Table of volume per atom, formation energy, band gap and effective electron mass for crystals that contain cadmium

We ran PBEsol calculations in VASP 6.6.1 for 12 crystals that contain cadmium and report their volume per atom, formation energy, band gap and effective electron mass in the following table.

```
crystal                    volume per atom (Å³)  formation energy (eV/atom)  band gap (eV)  electron mass (mₑ)
ZnCd2HgSe2S2 (Aem2)                        25.1                     −0.5068           0.36                0.05
Cd3TeSeS (Pmm2)                            28.9                     −0.4999           0.37                0.06
Na2Cd3Te4 (P-43m)                          33.5                     −0.4940           0.90                0.10
Ga2CdGeN4 (I-4)                            12.2                     −0.2995           0.91                0.12
Mg2Cd4Se3S3 (P3m1)                         25.8                     −0.8168           1.08                0.13
AlGa3Cd2S8 (C2)                            22.1                     −0.7684           2.29                0.22
Mg6Zn4CdHgO12 (P1)                         12.6                     −1.9454           1.10                0.24
Mg5Cd2Se7 (Immm)                           20.9                     −1.0244           0.37                0.33
Cd2HgF6 (C2/c)                             13.5                     −1.9187           1.88                0.35
CdSe2 (Pa-3)                               24.1                     −0.3198           0.56                0.38
CsCdF3 (cubic perovskite)                  17.9                     −2.4558           3.19                0.40
Sr3CdF8 (C2/m)                             15.2                     −3.5024           4.94                0.64
```

At the top of the range in effective electron mass sits Sr3CdF8 with 0.64 mₑ, and at the bottom ZnCd2HgSe2S2 with 0.05 mₑ. The effective electron mass and the band gap broadly follow each other in this table: where one is larger, the other is mostly larger. An example that does not fit is CdSe2, whose effective electron mass (0.38 mₑ) is larger than that of AlGa3Cd2S8 (0.22 mₑ), although its band gap (0.56 eV) is smaller than that of AlGa3Cd2S8 (2.29 eV). Comparing Mg5Cd2Se7 with Ga2CdGeN4 gives another case of this kind. The effective electron mass is larger for Mg5Cd2Se7, 0.33 mₑ against 0.12 mₑ for Ga2CdGeN4, but the band gap of Mg5Cd2Se7, at 0.37 eV, is smaller than the 0.91 eV found for Ga2CdGeN4.